Density of states near the Fermi level, mean nearest-neighbour distance and density of crystals of two elements

This data set holds 9 crystals of two elements with their density of states near the Fermi level, mean nearest-neighbour distance and density, all calculated with TM using VASP 6.6.1.

```
crystal           DOS within 0.2 eV of the Fermi level (states/eV per atom)  mean nearest-neighbour distance (Å)  density (g/cm³)
PtBi (NiAs type)                                                      0.467                                2.806             14.8
ZnPd3 (Cmmm)                                                          0.834                                2.696             11.2
V2In (I4/mmm)                                                         0.728                                2.628              7.6
Nb4Al3 (P6/mmm)                                                       0.937                                2.625              6.5
MnSi2 (P4/mmm)                                                        0.597                                2.326              4.8
Ta3C2 (R-3m)                                                          0.284                                2.183             14.9
BP (WC type)                                                          0.300                                2.156              3.5
ReB3 (R-3m)                                                           0.321                                1.832             10.1
CrB3 (R-3m)                                                           0.163                                1.820              4.5
```

Of all entries, Nb4Al3 had the highest density of states near the Fermi level, at 0.937 states/eV per atom, and CrB3 the lowest, at 0.163 states/eV per atom. Where the density of states near the Fermi level was higher, the mean nearest-neighbour distance was mostly larger too. An example that did not follow was Nb4Al3 against PtBi. The density of states near the Fermi level was 0.937 states/eV per atom for Nb4Al3 and 0.467 states/eV per atom for PtBi, yet the mean nearest-neighbour distance of Nb4Al3 (2.625 Å) was smaller than that of PtBi (2.806 Å). Of the crystals in the table, 3 contain boron. Their mean density of states near the Fermi level was 0.261 states/eV per atom, against 0.641 states/eV per atom for the others.